# Poisson's ratio, shear modulus and elastic constant C11 of crystals of four elements

For 9 crystals of four elements, the table gives Poisson's ratio, shear modulus and elastic constant C11. The values come from PBEsol calculations run in the unnamed plane-wave code.

```
crystal            Poisson's ratio  shear modulus (GPa)  C11 (GPa)
ZrHfV2N4 (P4/mmm)           0.2419               160.13     473.11
Al2Ga3BN6 (P3m1)            0.2500               127.87     417.68
NbVRuC (P-6m2)              0.3634                78.96     400.00
Ta2NbSiC4 (P3m1)            0.3389                76.92     337.61
Al3CoNiRh (P4mm)            0.2849                95.26     274.80
Mg2GaIn3O8 (R-3m)           0.3126                62.73     238.82
Mg2ZnCdO4 (P-4m2)           0.3711                34.17     187.92
Al4SbAs2P (R3m)             0.2708                37.28     125.06
In7Sb2As4P (R3m)            0.3044                23.37      86.56
```

At the top of the range in shear modulus stands ZrHfV2N4 with 160.13 GPa. At the bottom stands In7Sb2As4P with 23.37 GPa. Crystals with a higher elastic constant C11 mostly have a higher shear modulus as well. The trend does not hold for NbVRuC and Al3CoNiRh. Although the elastic constant C11 of NbVRuC is higher (400.00 GPa versus 274.80 GPa), its shear modulus is lower (78.96 GPa versus 95.26 GPa).